Listed are 9 crystals that contain platinum with their elastic constant C12 and density, as calculated with WC in SIESTA.

\begin{tabular}{lrrr}
\hline
crystal & structure & C12 (GPa) & density (g/cm³) \\
\hline
PtTeS & F-43m & 38.8 & 8.0 \\
Li2Pt & P6/mmm & 37.7 & 8.6 \\
Ti2Pt & antifluorite & 127.8 & 8.7 \\
PtSn2 & fluorite & 82.6 & 10.4 \\
Ga2Pt & antifluorite & 107.8 & 10.5 \\
CuPtSn2 & P-3m1 & 102.9 & 10.5 \\
Cu2Pt & antifluorite & 148.9 & 11.4 \\
InPt3 & Cu3Au type & 185.3 & 18.0 \\
Pt3Ru & Cu3Au type & 251.2 & 19.4 \\
\hline
\end{tabular}

The highest elastic constant C12 is found for Pt3Ru and the lowest elastic constant C12 for Li2Pt, at 251.2 GPa and 37.7 GPa. Crystals with a higher elastic constant C12 mostly have a higher density. An exception: the elastic constant C12 of Ti2Pt is higher than that of CuPtSn2 (127.8 GPa against 102.9 GPa), whereas its density is lower (8.7 g/cm³ against 10.5 g/cm³).